For each of 11 crystals that contain iron, the transverse speed of sound and density were calculated with PET-OMat-S using UPET 0.3.1 and are given in the table below.

```
crystal	transverse speed of sound (km/s)	density (g/cm³)
FeWB8 (C2/m)	5.3	6.782
FeNiP (Pm)	3.3	7.301
FeNi2Pt2 (Imm2)	2.3	14.220
FeCo2Ni (P2/m)	3.1	8.753
MnFe3Ni3Pd (P4mm)	2.9	8.632
Fe2CoSn (F-43m)	2.7	9.027
Mn3Ga2Fe3 (C2/m)	2.8	8.025
Fe3Ni4Pt (Pmmm)	2.8	10.429
VMn3Fe4Co4Si4 (P-43m)	3.7	7.376
FeNi3B2 (Fmm2)	3.5	7.966
ZrFe6Ge4 (R-3m)	2.7	7.984
```

Sorting by transverse speed of sound shows a tendency: a higher transverse speed of sound is usually paired with a lower density. One exception is FeCo2Ni against ZrFe6Ge4: FeCo2Ni has the higher transverse speed of sound (3.1 km/s against 2.7 km/s), yet its density is higher (8.753 g/cm³ against 7.984 g/cm³). The density ranges from 6.782 g/cm³ for FeWB8 to 14.220 g/cm³ for FeNi2Pt2.